Minimum direct gaps of crystals of space group Cm that contain antimony

For 8 crystals of space group Cm that contain antimony, we calculate the minimum direct gaps with HSE06@PBE, running the calculations in GPAW, and collect the results in the table below. A prior relaxation with r2SCAN fixes the crystal structures used here. We take the mean atomic mass straight from each formula rather than from the calculations.

| crystal | minimum direct gap (eV) | mean atomic mass (u) |
|---|---|---|
| Al4SbAs3 | 1.78 | 56.8 |
| Al8In2Sb5P5 | 1.10 | 60.5 |
| Al3Ga3Sb2As4 | 1.34 | 69.4 |
| Al6Sb5As | 1.67 | 70.5 |
| AlGa2SbAs2 | 1.25 | 73.0 |
| Al3Ga3Sb4As2 | 1.00 | 77.2 |
| Al2Ga3InSb6 | 0.67 | 92.4 |
| Al2GaIn2Sb5 | 0.91 | 96.2 |

- The minimum direct gap ranges from 0.67 eV for Al2Ga3InSb6 up to 1.78 eV for Al4SbAs3.
- The table shows an opposing tendency: a higher mean atomic mass usually goes with a smaller minimum direct gap.
- The trend does not hold for Al6Sb5As and Al8In2Sb5P5. The mean atomic mass of Al6Sb5As (70.5 u) exceeds that of Al8In2Sb5P5 (60.5 u), while the minimum direct gap of Al6Sb5As (1.67 eV) is larger than the 1.10 eV of Al8In2Sb5P5.
- On average, the minimum direct gap comes to 0.89 eV for the 3 crystals that contain indium and to 1.41 eV for the rest.